Mean nearest-neighbour distance, minimum optical phonon frequency and maximum zone-centre phonon frequency without LO shift of crystals that contain mercury

For 14 crystals that contain mercury, we calculate the mean nearest-neighbour distance, minimum optical phonon frequency and maximum zone-centre phonon frequency without LO shift with PBEsol, running the calculations in Quantum ESPRESSO, and collect the results in the table below.

| crystal | structure | mean nearest-neighbour distance (Å) | min. optical phonon at Γ (cm⁻¹) | max. phonon at Γ, no LO shift (cm⁻¹) |
|---|---|---|---|---|
| KHgS | C2/m | 2.82 | 45.92 | 219 |
| CdHgO2 | R-3m | 2.06 | 87.41 | 637 |
| NiHg4 | Im-3m | 2.61 | 35.89 | 222 |
| HgPbSeS | Pmm2 | 2.66 | 12.05 | 212 |
| HgPbS2 | P-4m2 | 2.63 | 14.67 | 251 |
| ZnHg3Se4 | Amm2 | 2.55 | 15.42 | 191 |
| ZnHg3S4 | Amm2 | 2.44 | 18.40 | 301 |
| CaHg5 | P6/mmm | 3.03 | -39.01 | 157 |
| Ag2HgI4 | I-4 | 2.79 | 28.07 | 131 |
| HgAs2O6 | P-31m | 1.92 | 96.63 | 699 |
| ZnHgSeS | P3m1 | 2.44 | 30.12 | 273 |
| ZnHgSeS | Pmm2 | 2.42 | 31.16 | 270 |
| LiHg3 | Cu3Au type | 3.08 | 39.35 | 196 |
| Na4HgP2 | R-3m | 2.68 | 48.86 | 339 |

Between Ag2HgI4, at 131 cm⁻¹, and HgAs2O6, at 699 cm⁻¹, lie the maximum zone-centre phonon frequencies without LO shift of all the other crystals. Sort the crystals by maximum zone-centre phonon frequency without LO shift, and their mean nearest-neighbour distances mostly run the other way.

With a maximum zone-centre phonon frequency without LO shift of 339 cm⁻¹, Na4HgP2 outranks ZnHg3Se4 at 191 cm⁻¹. Its mean nearest-neighbour distance, however, comes out larger: 2.68 Å for Na4HgP2 against 2.55 Å for ZnHg3Se4. LiHg3 likewise defies the tendency when set against Ag2HgI4. Its maximum zone-centre phonon frequency without LO shift reaches 196 cm⁻¹, while Ag2HgI4 stops at 131 cm⁻¹. Yet the mean nearest-neighbour distance of LiHg3, 3.08 Å, is larger than that of Ag2HgI4, 2.79 Å.

The phonon table follows a common convention: it writes imaginary frequencies as negative values. Any such value signals that the structure is not stable as it stands.